Calculated band gap, surface energy and electron affinity for films that contain germanium

This table holds band gap, surface energy and electron affinity for 10 films that contain germanium. The values come from HSE06 calculations run in the unnamed plane-wave code.

| crystal | crystal structure | film | band gap (eV) | surface energy (J/m²) | electron affinity (eV) |
|---|---|---|---|---|---|
| CdGeN2(010) | Pna2_1 | 3.4 Å | 2.42 | 1.4 | 3.75 |
| Zn2GeSnAs4(100) | I-4 | 11.5 Å | 0.88 | 0.9 | 4.49 |
| GeN2(001) | Pa-3 | 7.0 Å | 2.18 | 1.9 | 3.29 |
| Ca2Ge3O8(110) | C2/m | 10.3 Å | 4.83 | 0.9 | 2.86 |
| SrGeF6(110) | Fm-3m | 8.9 Å | 6.74 | 0.6 | 2.61 |
| Ga2GeTe(110) | I-42d | 16.8 Å | 1.12 | 0.6 | 3.80 |
| Ag2GeTeS2(100) | Imm2 | 6.2 Å | 1.52 | 0.3 | 4.28 |
| ZnGeO3(100) | Pnma | 5.1 Å | 3.14 | 0.9 | 4.17 |
| GeSn4Te5(100) | I4 | 4.9 Å | 0.86 | 0.2 | 3.71 |
| HfGeO4(101) | I4_1/a | 13.2 Å | 5.14 | 1.6 | 2.11 |

For the electron affinity, the two ends of the table are HfGeO4(101) at 2.11 eV and Zn2GeSnAs4(100) at 4.49 eV. The electron affinity and the band gap tend to move in opposite directions: a larger electron affinity usually comes with a smaller band gap.

An exception appears with Ag2GeTeS2(100) (electron affinity 4.28 eV, band gap 1.52 eV) and GeSn4Te5(100) (electron affinity 3.71 eV, band gap 0.86 eV): the crystal with the larger electron affinity, Ag2GeTeS2(100), has the larger band gap. Another case that does not fit is ZnGeO3(100) compared with GeN2(001). With 4.17 eV, ZnGeO3(100) has a larger electron affinity than GeN2(001) with 3.29 eV, and still the band gap of ZnGeO3(100) (3.14 eV) is larger than that of GeN2(001) (2.18 eV).